We report here the volume per atom, estimated Vickers hardness and elastic constant C13 of 6 crystals that contain arsenic, as calculated at the PET-MAD-S 1.6 level in UPET 0.3.1.

| crystal | volume per atom (Å³) | estimated Vickers hardness (GPa) | C13 (GPa) |
|---|---|---|---|
| GaB6Sb2As5 (R3m) | 16.2 | 12.92 | 41.21 |
| Ga2InAsN2 (P3m1) | 16.2 | 7.43 | 71.22 |
| GaB2SbAs2 (P3m1) | 18.1 | 10.39 | 38.89 |
| Al2AsP (R3m) | 21.7 | 6.54 | 35.13 |
| Al2AsP (P3m1) | 21.7 | 6.64 | 32.30 |
| Al3In2As2P3 (R3m) | 23.5 | 5.49 | 35.15 |

Of the crystals in the table, 3 contain gallium. Their mean volume per atom is 16.8 Å³, whereas the remaining crystals average 22.3 Å³. Crystals with a higher estimated Vickers hardness generally have a smaller volume per atom. This tendency is not without exceptions. GaB2SbAs2 has a higher estimated Vickers hardness than Ga2InAsN2 (10.39 GPa against 7.43 GPa), yet its volume per atom is larger (18.1 Å³ against 16.2 Å³).